For 16 crystals of space group Pm-3m, the volume per atom and density were calculated with LDA, using the unnamed plane-wave code, and the results are collected in the following table. No calculation is needed for the mean atomic mass, which is determined by the formula of each crystal.

| crystal | volume per atom (Å³) | mean atomic mass (u) | density (g/cm³) |
|---|---|---|---|
| Be | 9.8 | 9 | 1.52 |
| CaB6 | 9.8 | 15 | 2.55 |
| B | 6.5 | 11 | 2.77 |
| Cl | 20.7 | 35 | 2.84 |
| Sc | 23.0 | 45 | 3.24 |
| S | 16.1 | 32 | 3.30 |
| F | 9.1 | 19 | 3.48 |
| LaB6 | 9.8 | 29 | 4.91 |
| As | 19.1 | 75 | 6.50 |
| Ni | 11.5 | 59 | 8.45 |
| Co | 11.5 | 59 | 8.53 |
| Ag | 18.5 | 108 | 9.66 |
| Pb | 31.1 | 207 | 11.05 |
| Ru | 15.0 | 101 | 11.21 |
| Ta | 19.3 | 181 | 15.54 |
| Pt | 17.0 | 195 | 19.08 |

The volume per atom ranges from 6.5 Å³ for B to 31.1 Å³ for Pb. On the whole, a higher mean atomic mass is accompanied by a larger volume per atom, though some exceptions occur. The trend does not hold for Ru and Cl: although Ru has the higher mean atomic mass of the two (101 u against 35 u), its volume per atom of 15.0 Å³ is smaller than the 20.7 Å³ of Cl. The 3 crystals that contain boron have a mean volume per atom of 8.7 Å³, whereas the mean for the others is 17.1 Å³. Volumes calculated with LDA are usually slightly smaller than measured ones, so the densities come out slightly too high.